# Values of lattice parameter a, elastic constant C33 and longitudinal speed of sound calculated for crystals of space group I-4m2 that contain sulfur

For 9 crystals of space group I-4m2 that contain sulfur, the lattice parameter a, elastic constant C33 and longitudinal speed of sound were calculated with PET-OMAD-S. The calculations were performed with UPET 0.3.1, and the results are collected in the table.

```
crystal     a (Å)  C33 (GPa)  longitudinal speed of sound (km/s)
Hg5Se4S     4.301       59.7                                 2.9
Cd5Se4S     4.267       64.0                                 3.6
MgZn2Se2S   3.969       82.4                                 4.6
Mg5Se4S     4.159       57.3                                 4.6
Zn2CdS3     3.879       94.5                                 4.9
Mg2Zn2CdS5  3.922       83.8                                 5.2
Mg5Se2S3    4.082       62.0                                 5.2
Be2CdS3     3.578      134.6                                 6.0
Sc2GeS4     5.190      158.1                                 6.0
```

With 158.1 GPa, Sc2GeS4 has the highest elastic constant C33 of all crystals in the table, whereas the elastic constant C33 of Mg5Se4S is lowest, at 57.3 GPa. In general, a higher elastic constant C33 is accompanied by a higher longitudinal speed of sound. This trend is not followed by MgZn2Se2S and Mg5Se2S3. For MgZn2Se2S, the elastic constant C33 is 82.4 GPa and the longitudinal speed of sound is 4.6 km/s, while for Mg5Se2S3 they are 62.0 GPa and 5.2 km/s. Thus the elastic constant C33 of MgZn2Se2S is higher, but its longitudinal speed of sound is lower. Among the crystals in the table, 5 contain selenium. Their mean elastic constant C33 is 65.1 GPa, while that of the others is 117.8 GPa.